The 8 crystals that contain barium in the table below were calculated with PBEsol in GPAW 26.7.0, and for each we give the elastic constant C11, Young's modulus and band gap.

```
crystal	structure	C11 (GPa)	Young's modulus (GPa)	band gap (eV)
BaI2	P-62m	39.81	27.3	2.81
Ba3GeSe4	P4/mmm	73.66	58.4	1.17
BaPdO2	P4/mmm	255.36	151.1	0.00
Ba2TiO4	I4/mmm	216.33	152.6	1.78
Ba2YBiO6	Fm-3m	254.47	186.3	2.35
Ba2WMoO6	Fm-3m	347.87	249.3	0.00
BaVO3	cubic perovskite	321.17	295.6	0.00
BaSiO3	cubic perovskite	292.30	335.3	1.45
```

On the whole, the elastic constant C11 falls as the band gap rises. Compare Ba2YBiO6 and Ba3GeSe4. Ba2YBiO6 has the larger band gap, 2.35 eV against 1.17 eV, yet the elastic constant C11 of Ba2YBiO6, at 254.47 GPa, is higher than the 73.66 GPa of Ba3GeSe4.